# Table of densities for crystals that contain chlorine

This table collects calculated values of densities for 11 crystals that contain chlorine. The calculations used SevenNet-0 as implemented in SevenNet. The mean atomic mass in the table comes from the chemical formula, not from the calculations.

| crystal | structure | density (g/cm³) | mean atomic mass (u) |
|---|---|---|---|
| CuCl | zinc blende | 4.146 | 49.5 |
| Ca6As2Br3Cl3 | Pmmm | 3.024 | 52.6 |
| K2ReCl6 | Fm-3m | 3.080 | 53.0 |
| CsRbLiInCl6 | R3m | 3.177 | 55.3 |
| K2YAuCl6 | Fm-3m | 3.099 | 57.7 |
| RbCdCl3 | cubic perovskite | 3.408 | 60.8 |
| CsGaCl3 | cubic perovskite | 3.608 | 61.8 |
| YAg2AuCl6 | Fm-3m | 4.065 | 71.4 |
| Cu4I3Cl | P-43m | 5.384 | 83.8 |
| CsTlCl3 | cubic perovskite | 4.227 | 88.7 |
| Cs2HgPdI5Cl | Fmm2 | 4.771 | 124.3 |

The density ranges from 3.024 g/cm³ for Ca6As2Br3Cl3 to 5.384 g/cm³ for Cu4I3Cl. The density broadly follows the mean atomic mass.

One exception is K2YAuCl6. Its mean atomic mass of 57.7 u exceeds the 49.5 u of CuCl, but its density (3.099 g/cm³) is lower than that of CuCl (4.146 g/cm³). The lower density of K2YAuCl6 compared with CuCl comes from the room its atoms occupy. Its volume per atom is 30.901 Å³, against 19.825 Å³ for CuCl. This outweighs the heavier atoms of K2YAuCl6.